**Maximum shift of a host atom and maximum gap near the Fermi level of lithium interstitials in crystals that contain oxygen**

Calculations with r2SCAN, performed in the unnamed code, provide the maximum shift of a host atom and maximum gap near the Fermi level of the 12 lithium interstitials in crystals that contain oxygen tabulated below.

```
crystal    crystal structure                                                                    defect  max. shift of a host atom (Å)  max. gap near the Fermi level (eV)
SrZrTeO6                P312                                         Li interstitial, cell of 28 atoms                           0.11                                3.19
HfVO4                   P2_1                                         Li interstitial, cell of 25 atoms                           0.11                                1.13
Li6PBrO5               F-43m                                         Li interstitial, cell of 53 atoms                           0.13                                5.97
Zn5CdO6                 P3m1                                         Li interstitial, cell of 37 atoms                           0.21                                0.22
CaO                   I4/mmm  Li interstitial, +3% biaxial strain in the (001) plane, cell of 33 atoms                           0.25                                4.09
MnNiHO3               Cmc2_1                                         Li interstitial, cell of 25 atoms                           0.25                                1.17
Al3GaO6                   R3                                         Li interstitial, cell of 41 atoms                           0.32                                5.15
YScSi2O7                  C2                                         Li interstitial, cell of 34 atoms                           0.36                                5.41
In2O3                   Pbcn                                         Li interstitial, cell of 41 atoms                           0.41                                1.51
Li2TaNbO6                 R3                                         Li interstitial, cell of 41 atoms                           0.43                                3.63
SiO2                  P6_322                                         Li interstitial, cell of 37 atoms                           0.46                                5.85
ScAlBi2O6                 R3                                         Li interstitial, cell of 41 atoms                           0.52                                3.14
```

- The crystals the Li interstitial in Li6PBrO5 and the Li interstitial in Zn5CdO6 mark the two ends of the range in maximum gap near the Fermi level, with 5.97 eV and 0.22 eV, respectively.
- Knowledge of the maximum gap near the Fermi level of a crystal in this table gives little indication of its maximum shift of a host atom.
- A similar maximum gap near the Fermi level does not imply a similar maximum shift of a host atom. For the Li interstitial in SrZrTeO6 and the Li interstitial in ScAlBi2O6, the maximum gap near the Fermi level is 3.19 eV and 3.14 eV, respectively, while the maximum shift of a host atom is 0.11 Å and 0.52 Å.